For 8 crystals of space group P3m1 that contain sulfur I ran PW91 calculations in GPAW 26.7.0. The table shows the resulting band gaps. All geometries had been relaxed with PBE+D3(BJ) before I ran these calculations. The mean atomic mass in the table is taken from the formula and is not a calculation result.

| crystal | mean atomic mass (u) | band gap (eV) |
|---|---|---|
| TiSeS | 53 | 0.00 |
| GeSeS | 61 | 0.00 |
| ZrSeS | 67 | 0.41 |
| GaInSeS | 74 | 0.63 |
| SnSeS | 77 | 0.73 |
| HfSeS | 97 | 0.53 |
| Pt2TeSe2S | 118 | 0.00 |
| Hf2Te2SeS | 121 | 0.00 |

If you follow one element down its group, TiSeS 0.00 eV, ZrSeS 0.41 eV, HfSeS 0.53 eV, the band gap goes up at each step. The mean atomic mass tells you little about the band gap in this table. I don't see a consistent pattern. Whether all of these crystals can be made is not something these calculations show. Some of them exist only on paper.